We take 13 crystals of space group I4/mmm and compare their Poisson's ratio and band gap, calculated with PBE using SIESTA.

| crystal | Poisson's ratio | band gap (eV) |
|---|---|---|
| ZrH2 | 0.394 | 0.0 |
| C | 0.108 | 2.6 |
| Au | 0.426 | 0.0 |
| Li2PdH4 | 0.303 | 1.3 |
| TiH2 | 0.434 | 0.0 |
| Sn | 0.425 | 0.0 |
| Li2PtH4 | 0.275 | 1.9 |
| Sr4Sb2O | 0.225 | 1.1 |
| Li3AuBr4 | 0.319 | 0.0 |
| Li3AuI4 | 0.298 | 0.0 |
| ZnCd2 | 0.448 | 0.0 |
| Mg3Cu2O5 | 0.255 | 0.0 |
| Li2NiH4 | 0.298 | 0.3 |

As the Poisson's ratio goes up, the band gap mostly goes down. Compare Li2PdH4 and Mg3Cu2O5. The Poisson's ratio of Li2PdH4 is higher (0.303 against 0.255), but its band gap is larger (1.3 eV against 0.0 eV). Compare Li2PtH4 with Sr4Sb2O as well. The Poisson's ratio is higher for Li2PtH4, 0.275 against 0.225, yet the band gap of Li2PtH4 is larger: 1.9 eV against 1.1 eV for Sr4Sb2O. The highest Poisson's ratio belongs to ZnCd2, at 0.448, and the lowest Poisson's ratio to C, at 0.108.